Computed maximum zone-centre phonon frequency without LO shift, volume per atom and formation energy for crystals of space group P-4m2

The table below lists the maximum zone-centre phonon frequency without LO shift, volume per atom and formation energy of 10 crystals of space group P-4m2, calculated with PET-OMat-S in UPET 0.3.1.

```
crystal,"max. phonon at Γ, no LO shift (cm⁻¹)",volume per atom (Å³),formation energy (eV/atom)
GaAlN2,672,11.19,-0.979
Li12MoTeN8,842,10.15,-0.598
Mn4GaCo2Si,340,11.51,-0.280
TiTaAl3Co3,390,13.70,-0.269
TiPt2Mo5,312,15.69,-0.241
MnFeNi4Pt2,248,12.52,-0.213
KLiSnN2,524,17.62,-0.097
Mn3Fe3Pt2,242,12.94,-0.095
Ni3Pt3As2,221,14.00,-0.055
KCuTeN2,333,19.88,0.659
```

At 19.88 Å³, KCuTeN2 has the largest volume per atom in the table, and Li12MoTeN8, at 10.15 Å³, has the smallest. A higher formation energy tends to go with a larger volume per atom, although the relation is not strict. Against this tendency, the volume per atom of Mn3Fe3Pt2 is smaller than that of TiPt2Mo5, 12.94 Å³ as opposed to 15.69 Å³, even though Mn3Fe3Pt2 has the higher formation energy of the two (-0.095 eV/atom as opposed to -0.241 eV/atom).